Below, the densities of states near the Fermi level are listed for 7 crystals of space group R-3m. These values were obtained from calculations with LDA in VASP. Before these calculations, the structures were relaxed with PBEsol. The mean atomic mass in the table was not calculated but follows from the formula of each crystal.

| crystal | DOS within 0.2 eV of the Fermi level (states/eV per atom) | mean atomic mass (u) |
|---|---|---|
| Li2Si | 0.18 | 14.0 |
| Ca2N | 0.30 | 31.4 |
| Sr2N | 0.33 | 63.1 |
| Zr2C | 0.50 | 64.8 |
| Ba2N | 0.68 | 96.2 |
| TiNbO4 | 0.71 | 34.1 |
| ZrCu | 1.05 | 77.4 |

The highest density of states near the Fermi level in the table is found for ZrCu (1.05 states/eV per atom), and the lowest for Li2Si (0.18 states/eV per atom). The mean atomic mass and the density of states near the Fermi level broadly rise together: the crystals with a higher mean atomic mass mostly have a higher density of states near the Fermi level. An exception is seen with Zr2C and TiNbO4: Zr2C has the higher mean atomic mass (64.8 u against 34.1 u), yet its density of states near the Fermi level (0.50 states/eV per atom) is lower than that of TiNbO4 (0.71 states/eV per atom).